## Computed Grüneisen parameter, formation energy and Poisson's ratio for a set of crystals of two elements

For 14 crystals of two elements, the Grüneisen parameter, formation energy and Poisson's ratio were calculated with r2SCAN using VASP, and the results are collected in the table below.

\begin{tabular}{lrrrr}
\hline
crystal & structure & Grüneisen parameter at 300 K & formation energy (eV/atom) & Poisson's ratio \\
\hline
Si7C & Amm2 & 0.50 & 0.21 & 0.212 \\
SiGe & P-6m2 & 0.63 & 0.03 & 0.215 \\
TaMo & Cmmm & 1.65 & -0.10 & 0.349 \\
Ga2O3 & R-3c & 1.45 & -2.10 & 0.309 \\
MoSi2 & P6\_222 & 1.75 & -0.43 & 0.203 \\
CdTe & zinc blende & 0.62 & -0.56 & 0.343 \\
La2O3 & R-3c & 1.01 & -3.71 & 0.327 \\
VMo & Cmmm & 1.57 & -0.11 & 0.362 \\
GaSb & zinc blende & 0.80 & -0.23 & 0.231 \\
GeC & zinc blende & 0.86 & 0.31 & 0.180 \\
AlB2 & P6/mmm & 1.73 & -0.05 & 0.227 \\
Os7Re & P-6m2 & 2.19 & -0.05 & 0.237 \\
V2Ga & I4/mmm & 1.45 & -0.25 & 0.272 \\
MgSe & zinc blende & 0.60 & -1.47 & 0.341 \\
\hline
\end{tabular}

The largest Grüneisen parameter in the table belongs to Os7Re, at 2.19, and the smallest to Si7C, at 0.50. The Grüneisen parameter does not appear to follow the Poisson's ratio in any consistent way here. Although the Poisson's ratio of TaMo (0.349) is close to that of CdTe (0.343), their Grüneisen parameter differs markedly: 1.65 against 0.62.